## Calculated band gap, effective electron mass and effective hole mass of crystals that contain lithium

Calculations with WC in FLEUR supplied the band gap, effective electron mass and effective hole mass shown below for 16 crystals that contain lithium. The geometries were taken from an earlier relaxation with PBEsol. Mean atomic masses are derived from the formulae, not from the calculations.

```
crystal       structure  band gap (eV)  mean atomic mass (u)  electron mass (mₑ)  hole mass (mₑ)
NaLi2Bi         Heusler            0.4                 61.46                0.26             0.1
NaLi2Sb         Heusler            0.7                 39.66                0.27             0.2
LiH           rock salt            2.8                  3.97                0.28             0.4
NaLi2As         Heusler            1.1                 27.95                0.29             0.3
LiGaC      half-Heusler            0.9                 29.56                0.30             0.3
Li3N             P6/mmm            1.1                  8.71                0.31             1.4
NaLi2P          Heusler            1.4                 16.96                0.31             0.4
NaLi2Sb          P6_3mc            0.8                 39.66                0.34             0.4
Li9PN2             R-3m            1.0                 10.12                0.36             1.1
LiBr           wurtzite            4.8                 43.42                0.39             1.1
NaLi7Se4          P-43m            2.9                 32.29                0.40             0.6
LiYSe2             R-3m            1.3                 63.45                0.40             0.6
LiYS2              R-3m            1.7                 39.99                0.43             0.9
NaLiS2             P3m1            1.1                 23.51                0.49             1.3
Na3LiH4           Pm-3m            3.4                  9.99                0.63             1.0
Li2TaSbO6            R3            3.1                 41.26                0.70             2.1
```

On the whole, the effective hole mass is larger where the effective electron mass is larger. The tendency does not hold for NaLi7Se4 and Li3N. With an effective electron mass of 0.40 mₑ, NaLi7Se4 exceeds Li3N (0.31 mₑ), while its effective hole mass of 0.6 mₑ is smaller than the 1.4 mₑ of Li3N.

LiYSe2 and Li9PN2 also depart from the tendency: LiYSe2 has the larger effective electron mass (0.40 mₑ against 0.36 mₑ), yet its effective hole mass of 0.6 mₑ is smaller than the 1.1 mₑ of Li9PN2. In the series NaLi2P 0.4 mₑ, NaLi2As 0.3 mₑ, NaLi2Sb (Heusler) 0.2 mₑ, NaLi2Bi 0.1 mₑ, only one element changes, moving down a group, and the effective hole mass falls at each step. The effective hole mass is largest for Li2TaSbO6 and smallest for NaLi2Bi, the two values being 2.1 mₑ and 0.1 mₑ.